### Computed bulk modulus and linear thermal expansion coefficient at 300 K for crystals of space group P4/mmm

The table lists the calculated bulk modulus and linear thermal expansion coefficient at 300 K of 13 crystals of space group P4/mmm, obtained with PET-OMAD-S in UPET 0.3.1.

```
crystal,bulk modulus (GPa),linear thermal expansion at 300 K (×10⁻⁶/K)
PdIr,276.35,10.31
TiVC2,253.50,9.26
NbAlIr2,240.17,8.05
InPt5P,218.83,9.59
Ti2FeRe,200.93,7.66
ScInN2,181.69,10.38
TiGa,114.09,11.25
Y2SeS,95.19,10.18
La2PTe,65.95,18.30
RbCu4S3,48.60,33.38
Ca2TeS,46.78,22.97
Mg4SiSn,46.34,17.65
Ba2TeSe,33.95,17.31
```

In general, the bulk modulus is lower for crystals whose linear thermal expansion coefficient at 300 K is larger. Compared with Ti2FeRe, PdIr has the larger linear thermal expansion coefficient at 300 K (10.31 ×10⁻⁶/K against 7.66 ×10⁻⁶/K), yet its bulk modulus is higher, at 276.35 GPa against 200.93 GPa.